### Band gap and effective electron mass of crystals of three elements

The table contains 6 crystals of three elements. For each crystal it shows the band gap and effective electron mass, calculated with PBEsol in GPAW. The structures used here are not relaxed with the same method. They were relaxed earlier with PBE+D3(BJ). PBEsol usually gives band gaps that are smaller than measured ones.

| crystal | structure | band gap (eV) | electron mass (mₑ) |
|---|---|---|---|
| AuBiCl4 | C2/m | 1.000 | 0.7 |
| MoSeS | P-6m2 | 0.648 | 0.6 |
| MoTeSe | R3m | 0.530 | 0.5 |
| Sn3SeS5 | P3m1 | 0.711 | 0.4 |
| Bi2Te2S | R3m | 0.522 | 0.1 |
| Ga4TeSe3 | P3m1 | 0.358 | 0.1 |

AuBiCl4 has the largest band gap, 1.000 eV. Ga4TeSe3 has the smallest, 0.358 eV. In general, the effective electron mass is larger where the band gap is larger, although there are exceptions.

Compare Sn3SeS5 and MoSeS. Sn3SeS5 has the larger band gap, 0.711 eV against 0.648 eV. Its effective electron mass, however, is smaller: 0.4 mₑ against 0.6 mₑ. The band gap of MoTeSe is 0.530 eV and that of Bi2Te2S is 0.522 eV, almost the same. Their effective electron masses, 0.5 mₑ and 0.1 mₑ, differ clearly. The 3 crystals that contain tellurium have a mean band gap of 0.470 eV. The mean for the other crystals is 0.786 eV.